This table gathers calculated refractive index at 589 nm and refractive index at 193 nm for 6 crystals that contain sulfur. The calculations were done in VASP 6.6.1 with mTASK. We took the crystal structures as relaxed beforehand with r2SCAN.

```
crystal,refractive index at 589 nm,refractive index at 193 nm
Ga2TeSeS (Cc),2.4,2.199
CdS (rock salt),2.6,1.480
Cd3HgS4 (Pm-3m),2.7,1.422
CdHgS2 (P4/mmm),2.8,1.382
CdHg3S4 (Pm-3m),3.1,1.261
HgS (rock salt),3.3,1.090
```

Of the crystals in the table, HgS has the highest refractive index at 589 nm, at 3.3, and Ga2TeSeS has the lowest refractive index at 589 nm, at 2.4. Ranking the crystals by refractive index at 589 nm gives the list by refractive index at 193 nm turned upside down, from start to end.